For 6 crystals of space group P-43m, the band gaps given here were computed at the r2SCAN+D3(BJ) level using VASP 6.6.1. The crystal structures used here had previously been relaxed with LDA. The mean atomic mass is not a calculated result but follows directly from the chemical formula.

<table>
<tr><th>crystal</th><th>mean atomic mass (u)</th><th>band gap (eV)</th></tr>
<tr><td>Na2Zn3Te4</td><td>84</td><td>1.62</td></tr>
<tr><td>Mg4Te3Se</td><td>70</td><td>2.79</td></tr>
<tr><td>Zn4Te3Se</td><td>90</td><td>1.68</td></tr>
<tr><td>Pb4Te3Se</td><td>161</td><td>0.48</td></tr>
<tr><td>Cd4Te3Se</td><td>114</td><td>1.17</td></tr>
<tr><td>Hg4Te3Se</td><td>158</td><td>0.00</td></tr>
</table>

- The mean atomic masses and band gaps broadly run against each other: where the mean atomic mass is higher, the band gap is mostly smaller.
- Zn4Te3Se and Na2Zn3Te4 run counter to this tendency. Zn4Te3Se has the higher mean atomic mass of the two, 90 u against 84 u, but a larger band gap, 1.68 eV against 1.62 eV.
- The band gaps range from 0.00 eV for Hg4Te3Se to 2.79 eV for Mg4Te3Se.
- In the sequence Zn4Te3Se 1.68 eV, Cd4Te3Se 1.17 eV, Hg4Te3Se 0.00 eV, where a single element descends its group, each step reduces the band gap.